Calculated band gaps for crystals of four elements

We calculated the band gaps of 8 crystals of four elements. The method was r2SCAN+rVV10. The program was VASP 6.6.1. The results are collected in the table below. The crystal structures were relaxed before these calculations. This was done with another method, PBE. The mean atomic mass is not a calculated result. It follows directly from the chemical formula.

```
crystal             mean atomic mass (u)  band gap (eV)
TiNbV2O8 (Cmm2)                    30.89          0.000
Sr2TiNbO6 (P4/mmm)                 41.20          0.000
TaNb2V2N5 (R3m)                    53.87          0.000
Ba2RuSnO6 (Fm-3m)                  59.04          0.000
AlGa3InN5 (R3m)                    42.10          1.113
NaBiP2Se6 (P2_1)                   76.77          1.958
LuAlGaN3 (Imm2)                    52.28          2.203
LaY7H8O8 (P4mm)                    37.39          2.426
```

Let us compare averages. The 3 crystals that contain niobium have a mean band gap of 0.000 eV. The rest have a mean band gap of 1.540 eV. Next, compare the mean atomic mass with the band gap. In this table, the two show no clear relation.